Let me start with what is in the table: 16 crystals of four elements and their density, formation energy and mean nearest-neighbour distance, each value from an unnamed-code calculation with PBE.

```
crystal      structure  density (g/cm³)  formation energy (eV/atom)  mean nearest-neighbour distance (Å)
Zn3Cd3Te5S        Pmmm              6.6                      -0.229                                2.858
SrLi2Ta2Te7     I4/mmm              6.5                      -0.430                                2.848
ZrHfTi2Re8        P3m1             15.2                      -0.286                                2.716
TiZn2AuPd4        R-3m             10.8                      -0.472                                2.631
ZrFe3Mo3Ge6       Cmm2              8.1                      -0.196                                2.607
Sr2MgReS6         I4/m              4.4                      -1.066                                2.516
Sc6Al2CN         Fm-3m              3.3                      -0.866                                2.411
AlCoCuAs        Pmn2_1              6.7                      -0.177                                2.360
KNb2BiO6         Fm-3m              6.6                      -2.093                                2.195
Hf2CrWN2          P4mm             13.6                      -1.075                                2.174
LaTi2AuO6       P4/mmm              7.3                      -2.558                                2.106
La2YAlO6            Pm              4.7                      -3.257                                2.054
ScAlBi2O6           R3              7.2                      -2.055                                2.052
NaLuTi2O6         Amm2              5.5                      -2.923                                1.961
Ag3AuAs4O12         C2              4.8                      -0.779                                1.790
ScInSi2O7           C2              4.1                      -2.685                                1.728
```

As a rough rule in this table, a larger mean nearest-neighbour distance goes along with a higher formation energy, with some exceptions. Not every pair fits. With 2.195 Å, KNb2BiO6 has a larger mean nearest-neighbour distance than Ag3AuAs4O12 (1.790 Å), and still its formation energy of -2.093 eV/atom is lower than that of Ag3AuAs4O12, -0.779 eV/atom.

Measured volumes are usually a little smaller than those from PBE, so its densities are slightly too low.